Results for crystals of space group P4/mmm that contain silicon: density and lattice parameter a

The table below lists the density and lattice parameter a of 12 crystals of space group P4/mmm that contain silicon, calculated with PBEsol in SIESTA 5.4.2. The mean atomic mass is not a result of the calculations. It follows directly from the formula.

```
crystal,mean atomic mass (u),density (g/cm³),a (Å)
Ca6SiGeO2,37.32,3.04,4.6729
TaWSi4,79.52,9.49,3.2294
Nb2SiN,56.98,6.92,3.3659
ZnAl2SiO6,24.34,4.18,3.6001
Nb2SiC,56.48,6.76,3.3951
Sc2ZnSi,45.84,4.36,3.3248
SiGePb6O2,137.59,9.34,4.9621
CoNi3Si8,38.31,4.93,3.8073
CoNiSi4,38.33,4.99,3.7792
ZnGa2SiO6,32.89,5.48,3.6005
TiNiSi2,40.68,5.41,3.7737
ZnIn2SiO6,41.91,6.75,3.6827
```

At the upper end of the density values is TaWSi4 with 9.49 g/cm³. At the lower end is Ca6SiGeO2 with 3.04 g/cm³. On the whole, the mean atomic mass follows the density: where the density is higher, the mean atomic mass is usually higher too. One departure from the trend: ZnGa2SiO6 has a higher density than Sc2ZnSi (5.48 g/cm³ versus 4.36 g/cm³), while its mean atomic mass is lower (32.89 u versus 45.84 u). Since density is the mean atomic mass divided by the volume per atom, Sc2ZnSi can be less dense than ZnGa2SiO6 while having heavier atoms. This is the case here because each atom of Sc2ZnSi occupies more volume, 17.476 Å³ compared with 9.969 Å³. Going down the group in the series ZnAl2SiO6 4.18 g/cm³, ZnGa2SiO6 5.48 g/cm³, ZnIn2SiO6 6.75 g/cm³, the density increases at every step.